Using the unnamed code and r2SCAN, we obtained the longitudinal speed of sound, formation energy and elastic constant C33 of 12 crystals of space group P-4m2, listed in the table that follows.

```
crystal     longitudinal speed of sound (km/s)  formation energy (eV/atom)  C33 (GPa)
Al3CuP2S2                                7.133                     -0.8538      122.8
TaW7                                     5.057                      0.0727      584.5
Al2PN                                    9.062                     -0.8669      176.3
Ga2AsP                                   5.622                     -0.4843      129.0
TaNbC2                                   6.190                     -0.2024      326.5
In2SbP                                   4.122                     -0.2569       78.2
Zn2SeS                                   4.919                     -0.9125       98.1
Al3CuP2Te2                               5.457                     -0.5489      102.0
Al3CuP2Se2                               6.096                     -0.7453      113.2
CuInS2                                   4.826                     -0.6584       94.5
GaAlAs2                                  5.501                     -0.5437      116.7
GaInAs2                                  4.542                     -0.4014       99.0
```

- At the top end of the elastic constant C33 values sits TaW7 with 584.5 GPa. At the bottom end is In2SbP with 78.2 GPa.
- The longitudinal speed of sound and the elastic constant C33 largely go together in this set: a higher longitudinal speed of sound usually comes with a higher elastic constant C33.
- One departure concerns Al3CuP2S2 and TaW7. With 7.133 km/s, Al3CuP2S2 has a higher longitudinal speed of sound than TaW7 with 5.057 km/s, but its elastic constant C33 is lower: 122.8 GPa compared with 584.5 GPa.
- Although their longitudinal speed of sound is nearly identical, 6.190 km/s for TaNbC2 and 6.096 km/s for Al3CuP2Se2, the two differ clearly in elastic constant C33, with 326.5 GPa and 113.2 GPa.
- Down the group, the elastic constant C33 decreases without interruption: Al3CuP2S2 122.8 GPa, Al3CuP2Se2 113.2 GPa, Al3CuP2Te2 102.0 GPa.